The table summarizes the distance to the site's neighbours and change in volume per atom computed for 11 point defects in crystals that contain nickel, using the MACE-MPA-0 method as implemented in MACE.

| crystal | crystal structure | defect | mean distance to neighbours (Å) | change in volume (%) |
|---|---|---|---|---|
| Ni2B | I4/mcm | 25% Ga | 2.31 | 10.0 |
| Ni2Pd | Immm | 10% Pt | 2.66 | 2.7 |
| TiNiSi4 | P4/mmm | Pt-doped, cell of 24 atoms | 2.47 | 1.8 |
| NiAsSe | P2_13 | Te-doped, cell of 24 atoms | 2.54 | 1.8 |
| NiS | R3m | 16.7% Cu | 2.43 | 1.7 |
| Ni2Pt | P-3m1 | 5.56% Ag, −3% biaxial strain in the (0001) plane | 2.64 | 1.5 |
| NiSi2 | fluorite | Ga-doped, cell of 24 atoms | 2.41 | 0.6 |
| Ni2Pd2SiGe3 | Pm | Al-doped, cell of 32 atoms | 2.60 | 0.5 |
| FeNi3 | I4/mmm | Ga-doped, cell of 32 atoms | 2.54 | 0.4 |
| Fe5Ni4Pt | Pmmm | 12.5% Co | 2.56 | 0.2 |
| LaNiO3 | R-3c | H-doped, cell of 40 atoms | 1.86 | -0.4 |

With 10.0 %, the change in volume per atom of Ni2B with 25% Ga is the largest in the set. The smallest change in volume per atom, -0.4 %, is calculated for H-doped LaNiO3. No clear relation between distance to the site's neighbours and change in volume per atom is apparent in this set.